We calculated ionisation energy and minimum direct gap for 8 films with (001) faces with r2SCAN+rVV10, using VASP, and put the results in the table below. For the structures, we started from ones relaxed with r2SCAN.

| crystal | crystal structure | film | ionisation energy (eV) | minimum direct gap (eV) |
|---|---|---|---|---|
| PbF2(001) | Pnma | 15.3 Å | 6.571 | 5.07 |
| KHgS(001) | C2/m | 7.1 Å | 3.258 | 1.60 |
| AgCl(001) | rock salt | 21.8 Å | 5.656 | 2.64 |
| MgHf2O5(001) | Cmcm | 5.2 Å | 5.704 | 4.15 |
| CaMoO4(001) | I4_1/a | 5.7 Å | 7.681 | 4.04 |
| Sc2AlN3(001) | I4/mmm | 6.5 Å | 3.112 | 1.17 |
| Si(001) | diamond | 8.2 Å, H-capped | 5.314 | 1.69 |
| MgSiO3(001) | C2/c | 9.8 Å | 6.471 | 3.87 |

There's a general trend here: the larger the minimum direct gap, the higher the ionisation energy, more or less. It doesn't hold for PbF2(001) compared with CaMoO4(001). Its minimum direct gap is larger (5.07 eV against 4.04 eV), yet its ionisation energy, at 6.571 eV, is lower than that of CaMoO4(001), at 7.681 eV. Of the crystals listed, 3 contain oxygen. Their minimum direct gap averages 4.02 eV, against 2.43 eV for the remaining ones. PbF2(001) has the largest minimum direct gap here, 5.07 eV. At the other end is Sc2AlN3(001), with 1.17 eV.